### Table of calculated minimum direct gaps for crystals that contain silicon

The minimum direct gaps reported here for 11 crystals that contain silicon are calculated values. They were obtained with GPAW, using HSE06@PBE. The crystal structures were relaxed beforehand with PBEsol. The mean atomic mass is given for reference and is derived from the chemical formula alone.

```
crystal            mean atomic mass (u)  minimum direct gap (eV)
In4SiSnO10 (Amm2)                 47.88                      3.1
SiO2 (Imma)                       20.03                      7.2
SiCO4 (C222_1)                    17.35                      8.6
Si3Ge2Sn (Imm2)                   58.04                      0.9
Si3Sn (Imm2)                      50.74                      0.7
HfSi4GeN8 (I-4)                   33.97                      3.9
ZnSiN2 (R3m)                      30.37                      2.2
SiO2 (Fddd)                       20.03                      7.5
ZrSiO4 (Cmc2_1)                   30.55                      6.5
Si4Sn (C2/m)                      46.21                      1.1
SrAlSiH (P3m1)                    35.92                      1.8
```

The minimum direct gaps and mean atomic masses in the table are broadly anticorrelated: crystals with a larger minimum direct gap mostly show a lower mean atomic mass. One deviation from the trend is found when In4SiSnO10 is compared with SrAlSiH: with a larger minimum direct gap (3.1 eV against 1.8 eV), In4SiSnO10 nevertheless has a mean atomic mass that is higher (47.88 u against 35.92 u).